# Crystals of space group R32 that contain oxygen: band gap and density

Calculations with PBE in VASP provided the band gap and density for the 7 crystals of space group R32 that contain oxygen in the following table.

<table>
<tr><th>crystal</th><th>band gap (eV)</th><th>density (g/cm³)</th></tr>
<tr><td>CeGa2PbO6</td><td>0.473</td><td>8.0</td></tr>
<tr><td>Ti2SnPbO6</td><td>1.119</td><td>6.9</td></tr>
<tr><td>CeAl2PbO6</td><td>0.391</td><td>7.4</td></tr>
<tr><td>RbLiNb2O6</td><td>1.713</td><td>4.9</td></tr>
<tr><td>HgGeO3</td><td>0.000</td><td>8.7</td></tr>
<tr><td>GaInO3</td><td>1.381</td><td>6.6</td></tr>
<tr><td>CeIn2PbO6</td><td>0.641</td><td>7.7</td></tr>
</table>

Across the table, band gap and density tend to move in opposite directions: where the band gap is larger, the density is mostly lower. One case against the tendency: CeGa2PbO6, with a larger band gap than CeAl2PbO6 (0.473 eV against 0.391 eV), has a density of 8.0 g/cm³, which is higher than the 7.4 g/cm³ of CeAl2PbO6. Of all entries, HgGeO3 has the highest density (8.7 g/cm³) and RbLiNb2O6 the lowest (4.9 g/cm³).

The PBE results for band gaps usually underestimate the measured values. Compared with measurement, the volumes given by PBE are usually slightly large and the densities slightly low.